The table lists formation energy, maximum zone-centre phonon frequency without LO shift and mean nearest-neighbour distance for 8 crystals that contain palladium, calculated with PET-OMat-S in UPET 0.3.1.

| crystal | formation energy (eV/atom) | max. phonon at Γ, no LO shift (cm⁻¹) | mean nearest-neighbour distance (Å) |
|---|---|---|---|
| NiPdSi2 (P4mm) | −0.43 | 374 | 2.38 |
| HfAlPd (half-Heusler) | −0.53 | 225 | 2.68 |
| MnCoPd2 (C2/m) | −0.01 | 229 | 2.67 |
| Co2AuPdGe4 (Pm) | −0.14 | 263 | 2.43 |
| Au3Pd4Sn2 (P-3m1) | −0.05 | 171 | 2.71 |
| CuPd3 (Cmmm) | −0.07 | 241 | 2.72 |
| InPd2Sb (Pmma) | −0.40 | 158 | 2.73 |
| Mn2Ni5Pd (Pmmm) | −0.12 | 274 | 2.52 |

The highest formation energy in the table belongs to MnCoPd2 (−0.01 eV/atom), the lowest to HfAlPd (−0.53 eV/atom). No clear relation between formation energy and mean nearest-neighbour distance is seen in this table.